Crystals of space group P31m: net spin moment per atom and lattice parameter c

The table below lists the net spin moment per atom and lattice parameter c of 6 crystals of space group P31m, all calculated with r2SCAN in VASP.

| crystal | net moment per atom (μB) | c (Å) |
|---|---|---|
| Cd5CuO6 | 0.084 | 5.3764 |
| MgCd3Cu2O6 | 0.167 | 5.4942 |
| TaNb2Cr3N6 | 0.390 | 5.5480 |
| Ta2NbCr3N6 | 0.387 | 5.5553 |
| Cd5NiO6 | 0.186 | 5.5583 |
| MgCd3Co2O6 | 0.502 | 5.6323 |

- A larger net spin moment per atom usually goes with a larger lattice parameter c in this table.
- A case that does not fit is the comparison of TaNb2Cr3N6 (net spin moment per atom 0.390 μB, lattice parameter c 5.5480 Å) with Cd5NiO6 (net spin moment per atom 0.186 μB, lattice parameter c 5.5583 Å), where the larger net spin moment per atom is accompanied by a smaller lattice parameter c.
- The net spin moment per atom is largest for MgCd3Co2O6 and smallest for Cd5CuO6, with values of 0.502 μB and 0.084 μB respectively.

Whether all of these crystals can actually be made is not shown by such calculations, and some are known only on paper.